# Crystals of space group C2/m and their density, mean nearest-neighbour distance and density of states near the Fermi level

For this table we took 15 crystals of space group C2/m and ran PBEsol calculations in Quantum ESPRESSO to get their density, mean nearest-neighbour distance and density of states near the Fermi level. The mean atomic mass column came from the formulas, not from the calculations.

| crystal | mean atomic mass (u) | density (g/cm³) | mean nearest-neighbour distance (Å) | DOS within 0.2 eV of the Fermi level (states/eV per atom) |
|---|---|---|---|---|
| W2Mo3 | 131 | 14.10 | 2.7142 | 0.543 |
| Au4Pd | 179 | 18.05 | 2.8195 | 0.328 |
| Si4C | 25 | 2.57 | 2.0619 | 0.088 |
| ZrTi2VC4 | 36 | 5.75 | 2.1343 | 0.284 |
| Zr2ZnAl2Ni | 60 | 6.08 | 2.5532 | 0.737 |
| Al2Ni | 38 | 4.73 | 2.4792 | 0.339 |
| Li2VMoO4 | 28 | 5.51 | 2.0222 | 0.382 |
| Nb2W3 | 147 | 15.06 | 2.7283 | 0.494 |
| VWSi4 | 58 | 7.43 | 2.5539 | 0.326 |
| ZrTa2CrW2 | 145 | 14.32 | 2.6982 | 0.501 |
| Ta5Ag3 | 154 | 14.73 | 2.6884 | 0.846 |
| Ti3Al2Co2 | 45 | 5.45 | 2.5055 | 0.882 |
| BaSb2 | 127 | 5.98 | 3.1794 | 0.430 |
| Ti2NbVN4 | 37 | 6.51 | 2.0622 | 0.474 |
| IrTe2 | 149 | 10.41 | 2.6355 | 0.198 |

Looking down the mean nearest-neighbour distance column, BaSb2 came out on top with 3.1794 Å, while Li2VMoO4 was at the other end with 2.0222 Å. On the whole, mean nearest-neighbour distance and mean atomic mass moved together here. Where the mean nearest-neighbour distance was larger, the mean atomic mass was mostly higher. BaSb2 and Ta5Ag3 were among the cases that broke the trend. With 3.1794 Å, BaSb2 had a mean nearest-neighbour distance that was larger than the 2.6884 Å of Ta5Ag3, and still its mean atomic mass of 127 u was lower than the 154 u of Ta5Ag3.